Minimum optical phonon frequency, minimum direct gap and volume per atom of crystals of space group I4/mmm

Here the minimum optical phonon frequency, minimum direct gap and volume per atom of 10 crystals of space group I4/mmm are shown. Each value was calculated in VASP, with r2SCAN as the method.

| crystal | min. optical phonon at Γ (cm⁻¹) | minimum direct gap (eV) | volume per atom (Å³) |
|---|---|---|---|
| K2CaF4 | -38.8 | 6.75 | 18.46 |
| Sr4Sb2O | -28.7 | 1.46 | 30.78 |
| Sr2ZrO4 | 33.3 | 3.89 | 15.52 |
| Sr2HfO4 | 74.9 | 4.43 | 15.16 |
| BaBe2As2 | 82.2 | 0.53 | 19.84 |
| Cd2SiO4 | 104.2 | 2.55 | 10.51 |
| SrO2 | 113.4 | 3.49 | 14.02 |
| Sr2TiO4 | 118.3 | 2.61 | 13.66 |
| K2MgF4 | 120.4 | 7.69 | 14.61 |
| Y2Sc3N5 | 126.6 | 0.53 | 12.85 |

The highest minimum optical phonon frequency in the table is found for Y2Sc3N5 (126.6 cm⁻¹), and the lowest minimum optical phonon frequency for K2CaF4 (-38.8 cm⁻¹). When the crystals are compared in pairs, the one with the higher minimum optical phonon frequency usually has the smaller volume per atom. Not all crystals follow the trend, as K2MgF4 and Cd2SiO4 show. The minimum optical phonon frequency is higher for K2MgF4 (120.4 cm⁻¹ versus 104.2 cm⁻¹), but the volume per atom of K2MgF4, 14.61 Å³, is larger than that of Cd2SiO4, 10.51 Å³. When the phonon frequencies are read from this table, any negative value is to be understood as an imaginary frequency. A structure with an imaginary frequency is not stable in this form.